For 13 crystals of space group Cm that contain sulfur the table gives mean nearest-neighbour distance, shear modulus and density. The numbers were calculated with PBE+D3(BJ), run in VASP 6.6.1.

| crystal | mean nearest-neighbour distance (Å) | shear modulus (GPa) | density (g/cm³) |
|---|---|---|---|
| ZrHf2SeS5 | 2.55 | 28 | 5.74 |
| Ga4Te2SeS | 2.47 | 17 | 5.07 |
| WMo3S8 | 2.40 | 46 | 5.85 |
| ZrHf2Se3S3 | 2.58 | 27 | 6.26 |
| ZnSnS2 | 2.41 | 22 | 4.89 |
| BeSnS2 | 2.20 | 19 | 4.05 |
| Sn4Se5S3 | 2.65 | 21 | 5.42 |
| WMoTe2S2 | 2.51 | 42 | 8.10 |
| Sb4Te3Se2S | 2.90 | 25 | 6.21 |
| Al4Te2SeS | 2.46 | 16 | 3.69 |
| In4Te2SeS | 2.67 | 13 | 5.43 |
| WMoSe3S | 2.47 | 43 | 7.89 |
| ZrHf2TeSeS4 | 2.58 | 24 | 6.06 |

Looking at shear modulus, the range runs from 13 GPa for In4Te2SeS up to 46 GPa for WMo3S8. On the whole, the crystals with a higher shear modulus are also the ones with a higher density. The trend fails for WMo3S8 and ZrHf2Se3S3. WMo3S8 leads in shear modulus, 46 GPa to 27 GPa, and yet its density of 5.85 g/cm³ is lower than the 6.26 g/cm³ of ZrHf2Se3S3. Al4Te2SeS 16 GPa, Ga4Te2SeS 17 GPa, In4Te2SeS 13 GPa: going down the group, the shear modulus does not move in one direction. For the 3 crystals that contain molybdenum, the mean shear modulus comes to 44 GPa. The others average 21 GPa.